### Crystals of three elements: minimum direct gaps

This table gives calculated minimum direct gaps of 12 crystals of three elements. The calculations were done with B3LYP in VASP. The geometries come from a prior relaxation with PBEsol. The mean atomic masses were not computed but derived from the formulas.

| crystal | structure | minimum direct gap (eV) | mean atomic mass (u) |
|---|---|---|---|
| Rb2PdI6 | Fm-3m | 0.850 | 115 |
| ZnCdTe2 | P-4m2 | 2.093 | 108 |
| AlInAs2 | P-4m2 | 1.765 | 73 |
| LiAuS2 | Pnnm | 2.661 | 67 |
| Al2SbAs | P-4m2 | 1.966 | 63 |
| GaIn3N4 | P-4m2 | 1.308 | 59 |
| Sc2CdS4 | spinel | 2.307 | 47 |
| HfSiO4 | Cmmm | 3.922 | 45 |
| HfSiO4 | F-43m | 6.616 | 45 |
| NaBrF | I4/mmm | 2.781 | 41 |
| MgTiO3 | R3m | 5.103 | 24 |
| LiMgN | half-Heusler | 4.248 | 15 |

Crystals with higher mean atomic masses mostly have smaller minimum direct gaps. ZnCdTe2 and GaIn3N4 go against this. ZnCdTe2 has the higher mean atomic mass (108 u against 59 u), yet its minimum direct gap, 2.093 eV, is larger than that of GaIn3N4, 1.308 eV.